# Mean nearest-neighbour distance and net spin moment per atom of crystals of four elements

Values for mean nearest-neighbour distance and net spin moment per atom of 9 crystals of four elements come from WC calculations run in SIESTA.

```
crystal             mean nearest-neighbour distance (Å)  net moment per atom (μB)
Ti2VWO8 (Cmmm)                                   1.9362                      0.23
Zn4CdCoO6 (R3)                                   1.9724                      0.26
Zr2VWO8 (Cmmm)                                   1.9793                      0.25
Sr2CoNiO5 (P4/mmm)                               2.0121                      0.44
La3TiAl2O9 (Cmmm)                                2.0453                      0.06
Ba2NbFeO6 (Fm-3m)                                2.1773                      0.49
Rb2KFeF6 (Fm-3m)                                 2.2390                      0.50
Li2CrCoP2 (P-4m2)                                2.3773                      0.29
KFe2BiAs (I4mm)                                  2.6326                      0.80
```

A larger net spin moment per atom usually goes with a larger mean nearest-neighbour distance. Zn4CdCoO6 and La3TiAl2O9 go against this: Zn4CdCoO6 has the larger net spin moment per atom (0.26 μB vs 0.06 μB), yet its mean nearest-neighbour distance is smaller (1.9724 Å vs 2.0453 Å). These results say nothing about whether each crystal can be synthesised, and a few of them exist only on paper.